Crystals of space group P4/mmm: volume per atom and density from calculation

Using the unnamed code, the volume per atom and density of the 12 crystals of space group P4/mmm collected in this table were computed with PBEsol. As for the mean atomic mass, it is fixed by the formula and does not depend on the calculations.

```
crystal      volume per atom (Å³)  mean atomic mass (u)  density (g/cm³)
BaSr3Ti4O12                 11.97                 39.18             5.44
KCrF3                       14.69                 29.62             3.35
CsPbCl3                     35.57                 89.29             4.17
TiPd                        14.95                 77.14             8.57
TiAl5                       16.29                 30.46             3.10
MnPt                        14.35                125.01            14.47
NbRh                        15.30                 97.91            10.63
NiGe                        12.56                 65.66             8.68
MnSi                        10.59                 41.51             6.51
ZnPt                        13.95                130.23            15.50
BaTiHO2                     12.49                 43.64             5.80
AlRu                        13.39                 64.03             7.94
```

Across the table, the density ranges from 3.10 g/cm³ for TiAl5 to 15.50 g/cm³ for ZnPt. There is a general tendency for the density to be higher where the mean atomic mass is higher. This does not hold for CsPbCl3 compared with MnSi. With a higher mean atomic mass, 89.29 u versus 41.51 u, CsPbCl3 nonetheless has a lower density, 4.17 g/cm³ versus 6.51 g/cm³. Despite its heavier atoms, CsPbCl3 is less dense than MnSi. The reason is the larger room each atom of CsPbCl3 occupies, 35.57 Å³ compared with 10.59 Å³, since density is mean atomic mass over volume per atom.